Table of bulk modulus, longitudinal speed of sound and Poisson's ratio: crystals of space group Pmn2_1

Calculated values of bulk modulus, longitudinal speed of sound and Poisson's ratio follow for 11 crystals of space group Pmn2_1. Method: PET-OMat-S. Program: UPET 0.3.1.

| crystal | bulk modulus (GPa) | longitudinal speed of sound (km/s) | Poisson's ratio |
|---|---|---|---|
| TiNiGePb | 65 | 3.48 | 0.305 |
| ScNbSi2 | 135 | 7.18 | 0.238 |
| CoNiB2 | 276 | 7.74 | 0.308 |
| ZrTiPt2Si2 | 184 | 5.44 | 0.290 |
| ZrTaIr2Si2 | 223 | 5.29 | 0.307 |
| AlNiPdBi | 103 | 3.86 | 0.371 |
| InNi2Bi | 94 | 3.57 | 0.362 |
| Mg2Cu2SnSb | 68 | 4.44 | 0.289 |
| AlInAs2 | 57 | 4.63 | 0.267 |
| ZrCoSi2 | 157 | 6.42 | 0.311 |
| Hf3MoN4 | 268 | 6.28 | 0.238 |

- The longitudinal speed of sound and the bulk modulus broadly rise together in this table.
- Not every pair follows the tendency. ScNbSi2 has a higher longitudinal speed of sound than ZrTaIr2Si2 (7.18 km/s and 5.29 km/s), but its bulk modulus is lower (135 GPa and 223 GPa).
- At the top of the range in bulk modulus stands CoNiB2, with 276 GPa. At the bottom stands AlInAs2, with 57 GPa.